**Density of states near the Fermi level and substitution energy of arsenic-doped crystals**

The values in this table are density of states near the Fermi level and substitution energy for 10 arsenic-doped crystals, calculated in the unnamed plane-wave code at the LDA level.

```
crystal   crystal structure                                                             defect  DOS within 0.4 eV of the Fermi level (states/eV per atom)  substitution energy (eV)
CoSi2              fluorite                                         As-doped, cell of 24 atoms                                                        0.3                       0.8
BaPtP                 P2_13                                         As-doped, cell of 48 atoms                                                        0.4                       0.4
Si3Ge4Sn               P3m1                                         As-doped, cell of 32 atoms                                                        0.1                       0.0
Ta2Si                  Ibam  As-doped, −1% biaxial strain in the (100) plane, cell of 24 atoms                                                        0.6                       0.9
SrCuSO                   Pm                                         As-doped, cell of 32 atoms                                                        0.2                       1.1
PdPtSi2              Pmc2_1                                         As-doped, cell of 32 atoms                                                        0.3                       1.0
WSiGe                  Cmmm                                         As-doped, cell of 36 atoms                                                        0.2                       1.0
Ti6C5N                 C2/m                                         As-doped, cell of 36 atoms                                                        0.2                       2.6
NbSiC2               P6_3mc                                         As-doped, cell of 32 atoms                                                        0.4                       1.0
Ti2Se3S                P3m1                                         As-doped, cell of 24 atoms                                                        0.4                       1.4
```

In this table there is no clear relation between the substitution energy and the density of states near the Fermi level. Of all the entries, As-doped Ti6C5N comes out with the highest substitution energy (2.6 eV) and As-doped Si3Ge4Sn with the lowest (0.0 eV).